## Computed density of states near the Fermi level and outward shift of the neighbours of point defects in crystals that contain tantalum

For 8 point defects in crystals that contain tantalum, r2SCAN calculations in VASP yield the density of states near the Fermi level and outward shift of the neighbours shown in the table.

| crystal | crystal structure | defect | DOS within 0.4 eV of the Fermi level (states/eV per atom) | mean outward shift of neighbours (Å) |
|---|---|---|---|---|
| TaN | WC type | Ta vacancy, cell of 35 atoms | 0.170 | 0.10 |
| TaSi4C5 | P3m1 | C-on-Si antisite (site 3 of 4), cell of 40 atoms | 0.169 | -0.21 |
| TaNb2AlW4 | P4/mmm | W-on-Al antisite, cell of 32 atoms | 0.755 | -0.04 |
| TaNbN | P31m | Ta vacancy, cell of 26 atoms | 0.364 | 0.05 |
| TaNbN2 | P-3m1 | Ta vacancy, cell of 35 atoms | 0.325 | 0.09 |
| Ta2W | P4/mmm | W-on-Ta antisite (next to 8 Ta), cell of 24 atoms | 0.842 | -0.03 |
| Ti2TaNbAl12 | Pmmm | Ta-on-Al antisite (site 1 of 6), cell of 32 atoms | 0.297 | 0.03 |
| TaWN2 | Pmm2 | N vacancy (next to 4 Ta and 2 W), cell of 31 atoms | 0.325 | -0.02 |

The W-on-Ta antisite in Ta2W has the highest density of states near the Fermi level in the table, at 0.842 states/eV per atom, and the C-on-Si antisite in TaSi4C5 the lowest, at 0.169 states/eV per atom. Across the table, the density of states near the Fermi level and the outward shift of the neighbours vary without a clear connection.